## Calculated Fermi velocity and density of states near the Fermi level of crystals of space group R3m

The Fermi velocity and density of states near the Fermi level in this table rest on calculations with LDA in GPAW and cover 10 crystals of space group R3m.

\begin{tabular}{lrr}
\hline
crystal & mean Fermi velocity (×10⁵ m/s) & DOS within 0.2 eV of the Fermi level (states/eV per atom) \\
\hline
ZrHfC & 4.038 & 0.5 \\
WC & 4.633 & 0.4 \\
SnSeS & 6.494 & 0.3 \\
TaTe2 & 2.680 & 0.9 \\
SnPbBi2 & 10.009 & 0.5 \\
TaSe2 & 2.835 & 0.8 \\
TiVCN & 4.486 & 0.4 \\
CuSnSb2 & 6.524 & 0.4 \\
SrCuAgSi & 7.149 & 0.3 \\
TaS2 & 2.867 & 0.7 \\
\hline
\end{tabular}

The Fermi velocity ranges from 2.680 ×10⁵ m/s for TaTe2 to 10.009 ×10⁵ m/s for SnPbBi2. A higher Fermi velocity generally goes along with a lower density of states near the Fermi level in this table, although the trend is not strict. One exception involves SnPbBi2 and SnSeS. The Fermi velocity of SnPbBi2 (10.009 ×10⁵ m/s) exceeds that of SnSeS (6.494 ×10⁵ m/s), while its density of states near the Fermi level (0.5 states/eV per atom) is higher than that of SnSeS (0.3 states/eV per atom). The 3 crystals that contain tin have a mean Fermi velocity of 7.676 ×10⁵ m/s, the others a mean of 4.098 ×10⁵ m/s.